For 7 crystals of three elements, the table gives mean nearest-neighbour distance, density and minimum optical phonon frequency. The values come from PET-MAD-S 1.6 calculations that I run in UPET. No calculation goes into the mean atomic mass. The formula fixes it.

| crystal | structure | mean nearest-neighbour distance (Å) | density (g/cm³) | min. optical phonon at Γ (cm⁻¹) | mean atomic mass (u) |
|---|---|---|---|---|---|
| Hg4Te3Se | I-42m | 2.7584 | 7.7 | 24.7 | 158.02 |
| Hg3Se2S | P-3m1 | 2.8326 | 9.5 | −106.4 | 131.96 |
| TaSiGe2 | P3m1 | 2.4349 | 6.5 | −43.0 | 88.57 |
| KGaIn2 | F-43m | 3.2668 | 5.2 | 73.0 | 84.62 |
| CsScCl4 | P4_2/nmc | 2.5466 | 2.3 | −41.6 | 53.28 |
| Li2MgCd | Heusler | 2.8700 | 3.4 | 132.3 | 37.65 |
| LiFeP | P4/nmm | 2.3290 | 3.9 | 248.4 | 31.25 |

The minimum optical phonon frequency is highest for LiFeP, at 248.4 cm⁻¹, and lowest for Hg3Se2S, at −106.4 cm⁻¹. As a rule, though not a strict one, a crystal with a higher minimum optical phonon frequency has a lower mean atomic mass. Compare Hg4Te3Se with TaSiGe2. The minimum optical phonon frequency is 24.7 cm⁻¹ for Hg4Te3Se and −43.0 cm⁻¹ for TaSiGe2. The mean atomic mass is 158.02 u and 88.57 u. So Hg4Te3Se has the higher minimum optical phonon frequency and yet the higher mean atomic mass.

Keep in mind that the table gives imaginary phonon frequencies as negative values. A structure with such a frequency is not stable in this form.